This section collects work function and density of states near the Fermi level for 8 films that contain molybdenum. The values are results of r2SCAN+SOC calculations carried out with the unnamed plane-wave code. The crystal structures used here had been relaxed beforehand with r2SCAN.

| crystal | crystal structure | film | work function (eV) | DOS within 0.2 eV of the Fermi level (states/eV per atom) |
|---|---|---|---|---|
| MoAs2(110) | C2/m | 6.1 Å | 4.801 | 0.676 |
| Ni4Mo(101) | I4/m | 6.0 Å | 4.788 | 1.236 |
| W2MoSi6(100) | C2/m | 3.9 Å | 4.772 | 0.777 |
| TaMoN(101) | P4/nmm | 5.7 Å | 4.553 | 0.685 |
| W2MoSi4Ge2(100) | Fmm2 | 9.2 Å | 4.358 | 0.505 |
| Mo2C(10-10) | P-31m | 4.5 Å | 4.240 | 0.926 |
| Nb2Mo3(100) | C2/m | 13.0 Å | 4.005 | 0.713 |
| Ta3WMo2(101) | P4/mmm | 12.1 Å | 3.831 | 0.820 |

The largest work function in the table belongs to MoAs2(110), at 4.801 eV, and the smallest to Ta3WMo2(101), at 3.831 eV. In this table, the density of states near the Fermi level and the work function show no clear relation to each other.